For 13 crystals of space group F-43m the table gives density, formation energy and mean nearest-neighbour distance, each value calculated at the PBE level with VASP 6.6.1.

```
crystal      density (g/cm³)  formation energy (eV/atom)  mean nearest-neighbour distance (Å)
HfSiO4                  3.21                     −3.0919                               1.6839
KLaMgWO6                6.33                     −2.6150                               2.1203
CsRbKScH6               2.55                     −0.2786                               2.3291
GaMo4Se8                6.62                     −0.5865                               2.4652
TiCrCo4                 7.70                     −0.0639                               2.4676
CoNi2Ru                 9.63                      0.2234                               2.4955
AlCoNiIr               11.16                     −0.3169                               2.5342
Ta4GaTe4Se4             8.05                     −0.5814                               2.5817
CsRbPtCl6               3.69                     −1.2864                               2.6464
TiCu2Au                10.53                     −0.1611                               2.6706
TiPd5                   9.97                     −0.1807                               2.7218
HfPd5                  11.95                     −0.3985                               2.7403
LiMgHgPd                8.11                     −0.4474                               2.8232
```

HfPd5 comes out with the highest density in the table, 11.95 g/cm³, while CsRbKScH6 has the lowest, 2.55 g/cm³. The mean nearest-neighbour distance and the density go the same way on the whole, in that the larger the one, the higher the other, as a rule rather than without fail.

Compare LiMgHgPd with AlCoNiIr. The mean nearest-neighbour distance is larger for LiMgHgPd (2.8232 Å against 2.5342 Å), but the density of LiMgHgPd is lower (8.11 g/cm³ against 11.16 g/cm³). With mean nearest-neighbour distances of 2.6464 Å and 2.6706 Å, CsRbPtCl6 and TiCu2Au are practically level, while their densities, 3.69 g/cm³ and 10.53 g/cm³, differ clearly.